**Calculated Poisson's ratio, mean nearest-neighbour distance, minimum optical phonon frequency and bulk modulus for crystals of space group Cm**

We ran SevenNet-l3i5 calculations in SevenNet 0.13.0 on 7 crystals of space group Cm, and what you see in the table are the resulting Poisson's ratio, mean nearest-neighbour distance, minimum optical phonon frequency and bulk modulus.

```
crystal	Poisson's ratio	mean nearest-neighbour distance (Å)	min. optical phonon at Γ (cm⁻¹)	bulk modulus (GPa)
Zn2Cd2SeS3	0.359	2.430	44.5	56.8
Sc2ZrSiO7	0.356	1.846	83.6	114.7
Zn3CdO4	0.381	2.029	64.3	119.3
AlGa5SbN5	0.291	1.989	55.4	53.1
AlGa5AsN5	0.301	1.988	74.9	132.2
Mg2Cd2SeS3	0.352	2.514	48.7	50.3
AlGa5PN5	0.290	1.982	89.2	137.2
```

Now compare mean nearest-neighbour distance with minimum optical phonon frequency: crystals with a larger mean nearest-neighbour distance mostly have a lower minimum optical phonon frequency. Not every crystal fits, though. Zn3CdO4 has a mean nearest-neighbour distance of 2.029 Å against 1.989 Å for AlGa5SbN5, but its minimum optical phonon frequency, at 64.3 cm⁻¹, is higher than the 55.4 cm⁻¹ of AlGa5SbN5. Averaged over the 3 crystals that contain cadmium, the minimum optical phonon frequency is 52.5 cm⁻¹, while the others come to 75.8 cm⁻¹.